The table below gives the density and lattice parameter a of 10 crystals with the rock-salt structure, calculated with r2SCAN+SOC in VASP. The mean atomic mass follows from the formula of each crystal and was not calculated.

| crystal | mean atomic mass (u) | density (g/cm³) | a (Å) |
|---|---|---|---|
| LiF | 13.0 | 2.716 | 3.988 |
| LiCl | 21.2 | 2.113 | 5.107 |
| GeS | 52.3 | 4.434 | 5.393 |
| LiI | 66.9 | 4.074 | 6.021 |
| GeSe | 75.8 | 5.678 | 5.618 |
| AgBr | 93.9 | 6.452 | 5.782 |
| GeTe | 100.1 | 6.237 | 5.974 |
| TlCl | 119.9 | 6.022 | 6.419 |
| SnTe | 123.2 | 6.326 | 6.371 |
| AuBr | 138.4 | 9.759 | 5.733 |

Of all the crystals listed, TlCl has the largest lattice parameter a (6.419 Å) and LiF the smallest (3.988 Å). As a rule, the crystals with a larger lattice parameter a also have a higher mean atomic mass, though the rule is not strict.

The tendency does not hold everywhere. Take LiI and AuBr: LiI has the larger lattice parameter a, 6.021 Å against 5.733 Å, but its mean atomic mass of 66.9 u is lower than the 138.4 u of AuBr. Going down a group changes one element at a time in GeS 5.393 Å, GeSe 5.618 Å, GeTe 5.974 Å, and the lattice parameter a increases at every step. It helps to group the crystals. Those that contain lithium, 3 in all, have a mean lattice parameter a of 5.039 Å, while the others come to 5.899 Å.